**Computed density of states near the Fermi level, maximum atomic spin moment and Fermi velocity of crystals that contain copper**

The table lists the density of states near the Fermi level, maximum atomic spin moment and Fermi velocity of 6 crystals that contain copper, calculated with PBE in GPAW 26.7.0.

```
crystal   structure  DOS within 0.2 eV of the Fermi level (states/eV per atom)  max. spin moment of an atom (μB)  mean Fermi velocity (×10⁵ m/s)
CoCuAuPt       Pmm2                                                        0.9                               1.9                            2.85
CoNiCuPt       P4mm                                                        1.0                               1.8                            3.03
Co2NiCu        Pmm2                                                        1.1                               1.7                            2.56
CoCuRePb      F-43m                                                        0.7                               1.4                            2.89
Ti2CoCu        P4mm                                                        1.0                               0.9                            2.11
AlNiCuRu      F-43m                                                        1.2                               0.5                            1.91
```

Fermi velocity: maximum 3.03 ×10⁵ m/s (CoNiCuPt), minimum 1.91 ×10⁵ m/s (AlNiCuRu). The maximum atomic spin moment tends to be larger where the Fermi velocity is higher. This does not hold for CoNiCuPt and CoCuAuPt. The Fermi velocity of CoNiCuPt, 3.03 ×10⁵ m/s, exceeds the 2.85 ×10⁵ m/s of CoCuAuPt, but the maximum atomic spin moment of CoNiCuPt is smaller: 1.8 μB against 1.9 μB.